The table lists maximum shift of a host atom and outward shift of the neighbours for 13 point defects in crystals that contain molybdenum, all computed with rev-vdW-DF2 in VASP 6.6.1.

```
crystal    crystal structure                                                      defect  max. shift of a host atom (Å)  mean outward shift of neighbours (Å)
WMoTe3Se                P3m1           Mo-on-Te antisite (site 2 of 3), cell of 24 atoms                           0.30                                 −0.28
NbMoSe2S2              P-6m2                         Mo-on-Se antisite, cell of 24 atoms                           0.23                                 −0.19
TaMoSeS3                P3m1                         Mo-on-Se antisite, cell of 24 atoms                           0.24                                 −0.19
W3MoSe8                P-6m2           Mo-on-Se antisite (site 2 of 4), cell of 36 atoms                           0.15                                 −0.15
WMoTeSe3                P3m1                  Se vacancy (site 5 of 6), cell of 35 atoms                           0.08                                 −0.07
WMoTe2S2                P3m1          Mo-on-Te antisite (next to 3 Mo), cell of 24 atoms                           0.10                                 −0.07
MoSe2               P6_3/mmc                         Mo-on-Se antisite, cell of 24 atoms                           0.07                                 −0.07
Mo4Te5Se3                 Pm                  Se vacancy (site 2 of 3), cell of 23 atoms                           0.10                                 −0.06
Mo4Te6SeS               P3m1                  Te vacancy (site 6 of 6), cell of 35 atoms                           0.05                                  0.00
W3MoS8                  Pmm2             S-on-W antisite (site 1 of 3), cell of 24 atoms                           0.07                                  0.03
Mo2Te2SeS               P3m1   S-on-Mo antisite (next to 3 S and 3 Te), cell of 24 atoms                           0.13                                  0.10
ReMoSn2S8               Pmm2  Sn-on-S antisite (next to 1 Mo and 2 Sn), cell of 24 atoms                           1.12                                  0.10
NbMoTe4                P-6m2                 Te vacancy (next to 3 Nb), cell of 23 atoms                           0.43                                  0.25
```

At 0.25 Å, the outward shift of the neighbours of the Te vacancy in NbMoTe4 is the largest here. The outward shift of the neighbours of the Mo-on-Te antisite in WMoTe3Se, −0.28 Å, is the smallest. In this set, the outward shift of the neighbours shows no clear trend with the maximum shift of a host atom. Split the table: the 9 crystals that contain selenium average −0.10 Å in outward shift of the neighbours, the others 0.08 Å.